# Crystals that contain bismuth: elastic constant C44 and formation energy

What we had here were 19 crystals that contain bismuth, and for each of them we calculated the elastic constant C44 and formation energy with MACE-MPA-0, using MACE.

```
crystal        structure  C44 (GPa)  formation energy (eV/atom)
Au2SnBi            P-6m2       16.2                       −0.12
Sr2NbBiO6         P4/mmm       29.6                       −2.41
LiTi2BiO6         P4/mmm       61.0                       −2.49
MgTiNi2Bi2           R3m       40.2                       −0.24
CsBi2        cubic Laves       10.8                       −0.29
Li6BiAs           P4/mmm       44.4                       −0.59
NaZr2BiO6          Fm-3m       41.9                       −2.50
Hf12CoAgBi4        P-62m       67.6                       −0.17
BaLiBi             P-6m2        8.5                       −0.79
TaSn2BiO6            R-3       47.2                       −1.88
YBiO4           I4_1/amd       34.4                       −2.00
Li4InAg2Bi           R3m       11.9                       −0.33
TiAlBi2O6         P4/mmm       93.0                       −2.14
MnPtBi          P4_2/mmc       17.7                       −0.06
Sc2AlBiO6            R32       22.1                       −2.74
Na2Mn2BiAs          P4mm       15.2                       −0.15
CsNb2BiO7         P4/mmm       18.8                       −2.32
KBi2         cubic Laves        8.7                       −0.28
GaBiN2              R-3m       54.3                        0.49
```

For formation energy, the range ran from −2.74 eV/atom for Sc2AlBiO6 up to 0.49 eV/atom for GaBiN2. Put side by side, formation energy and elastic constant C44 showed no clear relation for these crystals. When we split the table, the 8 crystals that contain oxygen averaged a formation energy of −2.31 eV/atom and the rest one of −0.23 eV/atom.